## Elastic constant C11, mean nearest-neighbour distance and elastic constant C12 for a set of elemental crystals

This table gives the elastic constant C11, mean nearest-neighbour distance and elastic constant C12 of 12 elemental crystals, as obtained from rSCAN calculations carried out in VASP.

| crystal | structure | C11 (GPa) | mean nearest-neighbour distance (Å) | C12 (GPa) |
|---|---|---|---|---|
| Cd | fcc | 74.7 | 3.141 | 41 |
| Au | fcc | 172.3 | 2.917 | 148 |
| Ta | bcc | 271.1 | 2.862 | 168 |
| Sn | diamond | 66.2 | 2.846 | 31 |
| Ag | bcc | 96.5 | 2.826 | 106 |
| Pt | fcc | 327.1 | 2.788 | 245 |
| Mo | bcc | 488.9 | 2.728 | 165 |
| Ir | fcc | 626.2 | 2.725 | 251 |
| Rh | fcc | 445.7 | 2.688 | 201 |
| Ru | fcc | 502.9 | 2.678 | 248 |
| Si | diamond | 169.2 | 2.353 | 61 |
| C | diamond | 1123.1 | 1.540 | 123 |

Among the crystals in the table, C has the highest elastic constant C11 (1123.1 GPa) and Sn has the lowest elastic constant C11 (66.2 GPa). Looking down the table, one sees that the elastic constant C11 mostly follows the elastic constant C12: crystals with a higher elastic constant C12 usually have a higher elastic constant C11. Pt is an exception to this trend: its elastic constant C12 is higher than that of C (245 GPa against 123 GPa), yet its elastic constant C11 is lower (327.1 GPa against 1123.1 GPa).